### Surface energy and work function in a set of films with (11-20) faces

For 10 films with (11-20) faces, the surface energy and work function were calculated with PBE using VASP, and the results are given below.

```
crystal          crystal structure    film  surface energy (J/m²)  work function (eV)
TlBi2(11-20)                P6/mmm  11.5 Å                   0.18               3.757
NiHI(11-20)               P6_3/mmc   6.6 Å                   0.21               5.186
Li2F(11-20)              CdI2 type   7.2 Å                   0.44               2.714
Pb2SeS(11-20)                 R-3m   6.5 Å                   0.52               4.326
As(11-20)                     R-3m   9.5 Å                   0.60               4.742
AgAu2Pd(11-20)               P-6m2   5.8 Å                   1.02               4.686
FeNi(11-20)                WC type   7.5 Å                   2.18               4.201
Zr2Hf2N3(11-20)                R3m   6.4 Å                   2.25               3.379
CuRu3(11-20)                 P-6m2   5.4 Å                   2.82               4.364
HfTaC2(11-20)                 R-3m   8.0 Å                   3.39               3.690
```

No clear connection between the work function and the surface energy can be seen in this table. Pb2SeS(11-20) and CuRu3(11-20) have nearly the same work function (4.326 eV and 4.364 eV) but clearly different surface energies (0.52 J/m² and 2.82 J/m²). The work function ranges from 2.714 eV for Li2F(11-20) to 5.186 eV for NiHI(11-20).